We report calculated elastic constant C33 and effective hole mass for 8 crystals of space group I-4m2. Calculations used PBEsol in VASP 6.6.1.

| crystal | C33 (GPa) | hole mass (mₑ) |
|---|---|---|
| Be4CdTe5 | 91 | 0.31 |
| Mg5TeSe4 | 54 | 0.71 |
| ScTaSi2O8 | 492 | 2.46 |
| SiGe | 136 | 0.14 |
| Al2BAsP2 | 184 | 0.29 |
| AlB2As3 | 213 | 0.24 |
| ZnCd2Se3 | 73 | 0.16 |
| Be2Cd3TeS4 | 96 | 0.41 |

No clear relation between elastic constant C33 and effective hole mass is apparent in this set.